# Crystals of space group P4/mmm that contain oxygen: minimum direct gap, maximum zone-centre phonon frequency without LO shift and formation energy

The minimum direct gap, maximum zone-centre phonon frequency without LO shift and formation energy of 9 crystals of space group P4/mmm that contain oxygen are given in the table below. None of these values is measured: each was calculated with PBE in VASP.

\begin{tabular}{lrrr}
\hline
crystal & minimum direct gap (eV) & max. phonon at Γ, no LO shift (cm⁻¹) & formation energy (eV/atom) \\
\hline
CaCdO2 & 1.016 & 378.48 & -1.68 \\
YTaPb2O6 & 1.697 & 772.91 & -2.22 \\
KScSn2O6 & 1.938 & 790.76 & -1.81 \\
KScZr2O6 & 1.981 & 807.39 & -2.88 \\
Li2TaNbO6 & 2.058 & 885.36 & -2.52 \\
Ca2ZrSnO6 & 2.914 & 788.78 & -2.62 \\
SrHf2PbO6 & 3.159 & 756.72 & -2.97 \\
NaLaHf2O6 & 3.707 & 775.61 & -3.27 \\
Ba2SrHf3O9 & 3.872 & 756.90 & -3.38 \\
\hline
\end{tabular}

Looking at the formation energy, the two ends of the range are CaCdO2 at -1.68 eV/atom and Ba2SrHf3O9 at -3.38 eV/atom. There is a general tendency for the minimum direct gap to be smaller where the formation energy is higher. One exception concerns KScSn2O6 and YTaPb2O6. The formation energy is higher for KScSn2O6 (-1.81 eV/atom) than for YTaPb2O6 (-2.22 eV/atom), while the minimum direct gap of KScSn2O6, at 1.938 eV, is larger than that of YTaPb2O6, at 1.697 eV. The 3 crystals that contain hafnium have a mean formation energy of -3.21 eV/atom, whereas the others have a mean of -2.29 eV/atom.